**Nitrogen interstitials: defect formation energy, gap between filled and empty levels, maximum shift of a host atom and maximum atomic spin moment**

The table below lists 9 nitrogen interstitials with their defect formation energy, gap between filled and empty levels, maximum shift of a host atom and maximum atomic spin moment. All values were calculated with r2SCAN in the unnamed plane-wave code.

| crystal | crystal structure | defect | defect formation energy (eV) | gap between filled and empty levels (eV) | max. shift of a host atom (Å) | max. spin moment of an atom (μB) |
|---|---|---|---|---|---|---|
| ScAlN2 | P4/mmm | N interstitial, cell of 33 atoms | 1.59 | 0.065 | 0.659 | 0.161 |
| Sc2GaIn2N5 | Cm | N interstitial, cell of 31 atoms | 2.89 | 0.765 | 0.570 | 0.194 |
| ScAl2GaN4 | Pm | N interstitial, cell of 33 atoms | 3.08 | 0.860 | 0.726 | 0.209 |
| RuAs2 | Pnnm | N interstitial, cell of 25 atoms | 3.15 | 0.000 | 0.260 | 0.275 |
| GaInN2 | P3m1 | N interstitial, cell of 37 atoms | 3.22 | 0.000 | 0.558 | 0.299 |
| Sc2InN3 | P-3m1 | N interstitial, +3% biaxial strain in the (0001) plane, cell of 25 atoms | 3.32 | 0.487 | 0.619 | 0.187 |
| ScGa5N6 | R3 | N interstitial, cell of 25 atoms | 3.34 | 0.714 | 0.594 | 0.315 |
| Ge3N4 | P6_3/m | N interstitial, cell of 43 atoms | 4.74 | 1.640 | 0.423 | 0.444 |
| BC2N | P222_1 | N interstitial, −0.8% biaxial strain in the (010) plane, cell of 65 atoms | 8.15 | 1.990 | 0.604 | 0.269 |

The N interstitial in Ge3N4 comes out on top in maximum atomic spin moment, at 0.444 μB, while the N interstitial in ScAlN2 sits at the bottom with 0.161 μB. If you compare pairs of crystals, the one with the larger maximum atomic spin moment mostly has the smaller maximum shift of a host atom. An example that breaks the pattern: the N interstitial in ScAl2GaN4 (maximum atomic spin moment 0.209 μB, maximum shift of a host atom 0.726 Å) and the N interstitial in Sc2InN3 (maximum atomic spin moment 0.187 μB, maximum shift of a host atom 0.619 Å). Although the maximum atomic spin moment of the N interstitial in ScAl2GaN4 is larger, its maximum shift of a host atom is larger. A further counterexample: the N interstitial in ScGa5N6 has a larger maximum atomic spin moment than the N interstitial in RuAs2 (0.315 μB and 0.275 μB), yet the maximum shift of a host atom of the N interstitial in ScGa5N6 is larger, at 0.594 Å against 0.260 Å for the N interstitial in RuAs2. Averaged over the 5 crystals that contain scandium, the maximum atomic spin moment is 0.213 μB, compared with 0.322 μB for the rest. All defects here are neutral. Their energies refer to atoms exchanged with the pure elements.